## Table of elastic constant C12, effective electron mass and elastic constant C44 across crystals of three elements

This memo covers 13 crystals of three elements. Their elastic constant C12, effective electron mass and elastic constant C44 come from PW91 calculations run in SIESTA and are given in the table that follows.

| crystal | structure | C12 (GPa) | electron mass (mₑ) | C44 (GPa) |
|---|---|---|---|---|
| ScInN2 | P4/mmm | 64.7 | 0.07 | 126.5 |
| LiBiTe2 | R-3m | 18.8 | 0.16 | 21.8 |
| YGaN2 | P-4m2 | 61.3 | 0.22 | 36.4 |
| CaGa2Se4 | I-4 | 18.5 | 0.25 | 15.8 |
| Na3CuI4 | P-43m | 17.1 | 0.30 | 2.6 |
| Na3CuBr4 | P-43m | 21.1 | 0.35 | 0.6 |
| RbAgCl2 | P-3m1 | 22.8 | 0.37 | 5.6 |
| KAgCl2 | P-3m1 | 23.9 | 0.39 | 7.1 |
| Y2InN3 | P-3m1 | 92.9 | 0.42 | 70.3 |
| Na3LiBr4 | P-43m | 13.2 | 0.42 | 1.6 |
| Na3CuCl4 | P-43m | 25.1 | 0.43 | 4.1 |
| HfNiSi | half-Heusler | 101.1 | 0.65 | 91.8 |
| ScH2F | P4/mmm | 4.0 | 1.04 | 13.9 |

Knowing the elastic constant C44 of a crystal in this set does not tell you much about its effective electron mass. The series Na3CuCl4 0.43 mₑ, Na3CuBr4 0.35 mₑ, Na3CuI4 0.30 mₑ replaces a single element by the next one down its group, and each replacement lowers the effective electron mass. The largest effective electron mass in the table belongs to ScH2F, and the smallest effective electron mass belongs to ScInN2.